**Elastic constant C44 and shear modulus for a set of crystals of space group R-3**

All values in the table below are results of calculations with PET-OMat-S in UPET. They give the elastic constant C44 and shear modulus of 18 crystals of space group R-3.

```
crystal,C44 (GPa),shear modulus (GPa)
Hf3Ni4,40,42.6
TiTa6,29,32.6
Zr3CN,97,95.0
Hf3CN,106,109.3
Li2NbBiO6,78,69.9
LiNbO3,16,31.3
Li3CoF6,31,22.1
MgNi4S6,26,29.8
MnPtF6,32,19.1
ZnSiO3,21,59.7
Li2BiSbS6,10,8.8
HfNiO3,77,75.3
ZnFeC2O6,36,51.7
FeAgC2O6,17,31.1
ScAlCl6,32,24.4
PdPtF6,31,18.2
MgOsO3,93,62.1
FeNi3S8,64,65.3
```

Of all crystals listed, Hf3CN has the highest shear modulus (109.3 GPa) and Li2BiSbS6 the lowest (8.8 GPa). A higher shear modulus goes, as a rule, with a higher elastic constant C44.

An exception is LiNbO3 compared with PdPtF6. Although LiNbO3 has the higher shear modulus, 31.3 GPa against 18.2 GPa, its elastic constant C44 of 16 GPa is lower than the 31 GPa of PdPtF6. A further exception is ZnSiO3, whose shear modulus of 59.7 GPa is higher than the 19.1 GPa of MnPtF6, while its elastic constant C44 of 21 GPa is lower than that of MnPtF6 (32 GPa). The 3 crystals that contain hafnium have a mean shear modulus of 75.7 GPa. For the remaining crystals the mean is 41.4 GPa.